Listed below are 8 films that contain zirconium with their mean nearest-neighbour distance and electron affinity, all calculated in Quantum ESPRESSO 7.5 with PBE.

\begin{tabular}{lrrrr}
\hline
crystal & crystal structure & film & mean nearest-neighbour distance (Å) & electron affinity (eV) \\
\hline
ZrSiO4(001) & I4\_1/a & 5.3 Å & 1.74 & 3.298 \\
Na4ZrCO6(100) & C2 & 9.3 Å & 1.83 & 1.506 \\
ZrSnO4(001) & I4\_1/amd & 3.4 Å & 1.83 & 5.508 \\
ZrTiO4(100) & I-4m2 & 5.9 Å & 1.91 & 4.034 \\
ZrO2(010) & – & 8 Å, Zr at the surface & 2.03 & 1.678 \\
ZrHfC2(10-10) & R-3m & 3.8 Å & 2.17 & 3.185 \\
ZrSO(001) & P2\_13 & 11.5 Å & 2.19 & 2.900 \\
Zr2Pt2SiGe(11-20) & R3m & 4.4 Å & 2.54 & 3.831 \\
\hline
\end{tabular}

No clear link between the mean nearest-neighbour distance and the electron affinity appears in these data. The electron affinity ranges from 1.506 eV for Na4ZrCO6(100) to 5.508 eV for ZrSnO4(001).